# Outward shift of the neighbours, maximum shift of a host atom and defect formation energy of point defects in crystals that contain palladium

What follows is a table of 13 point defects in crystals that contain palladium. The outward shift of the neighbours, maximum shift of a host atom and defect formation energy given for each were calculated in MACE with MACE-MPA-0.

\begin{tabular}{lrrrrr}
\hline
crystal & crystal structure & defect & mean outward shift of neighbours (Å) & max. shift of a host atom (Å) & defect formation energy (eV) \\
\hline
TiCoPd3Si10 & R3m & Pd-on-Si antisite (site 9 of 10), cell of 45 atoms & 0.076 & 0.517 & -1.45 \\
FeNi2Pd & P4/mmm & Ni-on-Pd antisite, cell of 32 atoms & -0.045 & 0.048 & 0.00 \\
Fe5CoNi2Pd2 & P2/m & Ni-on-Pd antisite, cell of 30 atoms & -0.045 & 0.061 & 0.04 \\
PdPtTe2Se2 & Pm & Pt-on-Se antisite (next to 1 Pd and 2 Pt), cell of 24 atoms & -0.070 & 0.310 & 0.53 \\
AuPd & R-3m & Au vacancy, +0.75\% biaxial strain in the (0001) plane, cell of 31 atoms & -0.049 & 0.073 & 0.84 \\
Pd2As & P-62m & As vacancy (site 2 of 2), cell of 26 atoms & -0.061 & 0.202 & 1.08 \\
LaGa3Pd2 & P6/mmm & Ga vacancy, cell of 35 atoms & -0.129 & 0.321 & 1.15 \\
AlPd6BBi & P-6 & Pd vacancy (10-fold site), cell of 26 atoms & 0.335 & 0.397 & 1.21 \\
Pd & fcc & Pd vacancy, cell of 26 atoms & -0.038 & 0.038 & 1.23 \\
MgPd3 & I4/mmm & Pd vacancy (site 2 of 3), cell of 31 atoms & -0.029 & 0.059 & 1.27 \\
Al3NiPd & P3m1 & Al vacancy (next to 6 Al, 3 Ni and 3 Pd), cell of 29 atoms & -0.035 & 0.127 & 2.21 \\
KPd2O3 & R-3m & O vacancy, cell of 23 atoms & -0.083 & 0.223 & 2.61 \\
LaZnPd2 & P6\_3/mmc & La vacancy, cell of 31 atoms & -0.027 & 0.271 & 3.48 \\
\hline
\end{tabular}

The outward shift of the neighbours spans a range from −0.129 Å for the Ga vacancy in LaGa3Pd2 up to 0.335 Å for the Pd vacancy in AlPd6BBi. Between the defect formation energy and the outward shift of the neighbours no clear relation can be seen in this table. Compare the Pd vacancy in AlPd6BBi and the Pd vacancy in Pd, whose defect formation energy values, 1.21 eV and 1.23 eV, nearly coincide. The outward shift of the neighbours is 0.335 Å for the Pd vacancy in AlPd6BBi and −0.038 Å for the Pd vacancy in Pd, a clear difference. Each defect is taken as neutral, and its energy is given for exchange of atoms with the pure elements.